The following table reports calculated formation energy, mean nearest-neighbour distance and density for 13 crystals that contain arsenic. The calculations were made with PET-OMAD-S, and UPET 0.3.1 was used throughout.

```
crystal             formation energy (eV/atom)  mean nearest-neighbour distance (Å)  density (g/cm³)
Al5In3As8 (Amm2)                       -0.3324                                 2.49            4.525
Al2Ga3As5 (R3m)                        -0.3570                                 2.45            4.643
AlAs (NiAs type)                       -0.2616                                 2.62            4.695
Ga2AsP (P-4m2)                         -0.3505                                 2.39            4.766
Al2Ga2AsN3 (Pm)                        -0.6162                                 1.98            4.825
CdSiAs2 (Aem2)                         -0.0582                                 2.40            5.033
AlGa2In3As6 (Cm)                       -0.2548                                 2.50            5.225
GaSbAs2 (Pm)                            0.0079                                 2.52            5.319
In7SbAs6 (R3m)                         -0.1696                                 2.65            5.600
HfGeSn2As4 (Cm)                         0.0475                                 2.50            5.797
Cd6AsP3 (R-3m)                          0.1447                                 2.66            5.896
Ga2In3As2N3 (Imm2)                     -0.0422                                 2.21            6.293
HfAlTlAs2 (P-4m2)                      -0.1490                                 2.72            7.182
```

Crystals with a higher density tend, on the whole, to have a higher formation energy as well. Compare Al2Ga2AsN3 and Al5In3As8: the density is higher for Al2Ga2AsN3 (4.825 g/cm³ against 4.525 g/cm³), whereas the formation energy of Al2Ga2AsN3 is lower (-0.6162 eV/atom against -0.3324 eV/atom). This does not follow the tendency. The values of density lie between 4.525 g/cm³, found for Al5In3As8, and 7.182 g/cm³, found for HfAlTlAs2.